I run r2SCAN calculations in GPAW for 17 crystals that contain zinc, and the table shows the resulting band gap, volume per atom and formation energy. No calculation goes into the mean atomic mass. The formula fixes it.

| crystal | structure | band gap (eV) | volume per atom (Å³) | mean atomic mass (u) | formation energy (eV/atom) |
|---|---|---|---|---|---|
| Zn2Al3 | P-3m1 | 0.0 | 17.276 | 42.3 | 0.1504 |
| LiZnGa2 | P2/m | 0.0 | 15.623 | 52.9 | −0.1174 |
| ZnPd | CsCl type | 0.0 | 14.047 | 85.9 | −0.5701 |
| ZnSnN2 | R3m | 0.0 | 13.495 | 53.0 | 0.0249 |
| ZnCuH2 | P4/mmm | 0.0 | 8.592 | 32.7 | 0.5561 |
| ZnCu2Ge | Heusler | 0.0 | 13.432 | 66.3 | 0.1276 |
| ZnCd5O6 | P-3m1 | 0.2 | 12.454 | 60.3 | −1.2614 |
| Zn2SeS | P-6m2 | 0.3 | 17.677 | 60.4 | −0.5713 |
| Cu2ZnSnS4 | I-42m | 0.4 | 19.846 | 54.9 | −0.5938 |
| Zn2CdO3 | P3m1 | 0.4 | 13.109 | 48.5 | −1.4220 |
| Ca2ZnAs2 | I4/mmm | 0.5 | 28.131 | 59.1 | −1.0000 |
| Zn3MoN4 | P2_1 | 0.6 | 12.332 | 43.5 | −0.2083 |
| Zn6P3I2Br | P31m | 0.9 | 25.480 | 68.2 | −0.4803 |
| Zn2SiSnAs4 | I-4 | 1.0 | 23.262 | 72.2 | −0.2717 |
| Zn6Te4SeS | C222 | 1.6 | 25.675 | 84.5 | −0.6573 |
| Zn6Te5S | P31m | 1.6 | 26.607 | 88.5 | −0.6205 |
| ZnSiO3 | R-3c | 3.2 | 10.673 | 28.3 | −2.0789 |

I see a tendency for the volume per atom to be larger in crystals whose mean atomic mass is higher. Against this tendency, ZnPd has a higher mean atomic mass than Ca2ZnAs2 (85.9 u against 59.1 u) and yet a smaller volume per atom (14.047 Å³ against 28.131 Å³). Averaged over the crystals that contain oxygen, 3 in all, the volume per atom is 12.079 Å³. For the rest it is 18.677 Å³. Of all the crystals here, Ca2ZnAs2 comes out with the largest volume per atom (28.131 Å³), while ZnCuH2 has the smallest (8.592 Å³).